Calculated values: minimum direct gap, ionisation energy and electron affinity of films that contain antimony

Listed below are the minimum direct gap, ionisation energy and electron affinity of 8 films that contain antimony. All values were calculated with r2SCAN+rVV10 in VASP. Before the calculations, each structure was relaxed with PBE.

```json
[
  {"crystal": "Ga3SbP2(010)", "crystal structure": "Imm2", "film": "18.2 Å", "minimum direct gap (eV)": 0.91, "ionisation energy (eV)": 4.76, "electron affinity (eV)": 4.08},
  {"crystal": "BSb(110)", "crystal structure": "zinc blende", "film": "7.5 Å", "minimum direct gap (eV)": 1.15, "ionisation energy (eV)": 4.95, "electron affinity (eV)": 4.57},
  {"crystal": "Ga5Sb3As2(11-20)", "crystal structure": "R3m", "film": "8.5 Å", "minimum direct gap (eV)": 1.15, "ionisation energy (eV)": 4.93, "electron affinity (eV)": 4.00},
  {"crystal": "In3SbP2(100)", "crystal structure": "Imm2", "film": "8.7 Å", "minimum direct gap (eV)": 1.33, "ionisation energy (eV)": 5.23, "electron affinity (eV)": 3.90},
  {"crystal": "KMgSb(100)", "crystal structure": "P4/nmm", "film": "19.4 Å", "minimum direct gap (eV)": 1.44, "ionisation energy (eV)": 3.83, "electron affinity (eV)": 2.40},
  {"crystal": "GaAlSb2(11-20)", "crystal structure": "P3m1", "film": "4.4 Å", "minimum direct gap (eV)": 1.64, "ionisation energy (eV)": 5.45, "electron affinity (eV)": 3.81},
  {"crystal": "KSbS2(001)", "crystal structure": "C2/c", "film": "8.9 Å", "minimum direct gap (eV)": 1.64, "ionisation energy (eV)": 4.85, "electron affinity (eV)": 3.20},
  {"crystal": "Al4SbAsP2(010)", "crystal structure": "Cm", "film": "4.1 Å", "minimum direct gap (eV)": 2.34, "ionisation energy (eV)": 5.93, "electron affinity (eV)": 3.67}
]
```

In the table, the largest minimum direct gap belongs to Al4SbAsP2(010) (2.34 eV) and the smallest minimum direct gap to Ga3SbP2(010) (0.91 eV). A larger minimum direct gap mostly goes with a smaller electron affinity. Compared with KMgSb(100), Al4SbAsP2(010) has the larger minimum direct gap (2.34 eV against 1.44 eV), yet its electron affinity is larger, at 3.67 eV against 2.40 eV.